# Yttrium-doped crystals: change in volume per atom, substitution energy and distance to the site's neighbours

The table lists the change in volume per atom, substitution energy and distance to the site's neighbours of 12 yttrium-doped crystals. All values were calculated with PBE in GPAW.

| crystal | crystal structure | defect | change in volume (%) | substitution energy (eV) | mean distance to neighbours (Å) |
|---|---|---|---|---|---|
| CaCdF4 | P4/mmm | Y-doped, cell of 24 atoms | 3.56 | -5.436 | 2.28 |
| ScFe2 | cubic Laves | Y-doped, cell of 24 atoms | 1.66 | 0.729 | 2.97 |
| LiSc2Ga2 | P4/mbm | Y-doped, cell of 30 atoms | 1.50 | -0.026 | 3.28 |
| Li | bcc | Y-doped, cell of 54 atoms | 1.07 | 0.702 | 3.20 |
| SrCaF4 | P4/mmm | Y-doped, cell of 24 atoms | 1.05 | 1.864 | 2.36 |
| BaPt2S3 | P4_12_12 | Y-doped, cell of 24 atoms | -0.07 | 1.556 | 3.37 |
| CaH2 | Pnma | Y-doped, cell of 24 atoms | -0.65 | 0.471 | 2.28 |
| La4Bi3 | I-43d | Y-doped, cell of 28 atoms | -0.94 | 0.319 | 3.51 |
| La2O3 | P-3m1 | Y-doped, cell of 30 atoms | -1.50 | -0.151 | 2.45 |
| SrAl4 | I4/mmm | Y-doped, cell of 25 atoms | -2.09 | 0.166 | 3.46 |
| BaCaSi4 | P2/m | Y-doped, cell of 24 atoms | -3.73 | 0.093 | 3.08 |
| SrC2 | I4/mmm | Y-doped, cell of 24 atoms | -5.01 | -0.163 | 2.75 |

- The largest change in volume per atom in the table belongs to Y-doped CaCdF4, with 3.56 %. The smallest belongs to Y-doped SrC2, with -5.01 %.
- The changes in volume per atom and the substitution energies of these crystals appear unrelated.
- The mean change in volume per atom is -2.02 % for the 3 crystals that contain strontium. For the rest it is 0.10 %.

All defects are taken as neutral. Atoms are exchanged with the pure elements.